The table lists 14 crystals that contain vanadium together with their net spin moments per atom, as calculated with r2SCAN+rVV10 in VASP. Before these calculations, we relaxed all structures with PBE+D3(BJ). The mean atomic mass needs no calculation, since the formula fixes it.

| crystal | structure | net moment per atom (μB) | mean atomic mass (u) |
|---|---|---|---|
| VSbI4Cl4 | Pmmm | 0.097 | 82.2 |
| V2Mo2SeS7 | Pm | 0.156 | 49.8 |
| VMoS4 | P-3m1 | 0.156 | 45.9 |
| HfVS4 | P-3m1 | 0.170 | 59.6 |
| VBiSe4 | P-6m2 | 0.176 | 96.0 |
| VGeSe4 | P-3m1 | 0.178 | 73.2 |
| VBiTe4 | P2/m | 0.188 | 128.4 |
| TiV3Se4S4 | P-6m2 | 0.235 | 53.7 |
| VPBr | P6_3mc | 0.235 | 53.9 |
| VTeS | P-3m1 | 0.296 | 70.2 |
| VSeS | P3m1 | 0.296 | 54.0 |
| V2TeS3 | Imm2 | 0.330 | 54.3 |
| VAsBr | P3m1 | 0.338 | 68.6 |
| VClO | Pmmn | 0.667 | 34.1 |

As far as this table goes, the mean atomic mass and the net spin moment per atom look unrelated. At the top end of the net spin moment per atom column is VClO (0.667 μB), and at the bottom end is VSbI4Cl4 (0.097 μB).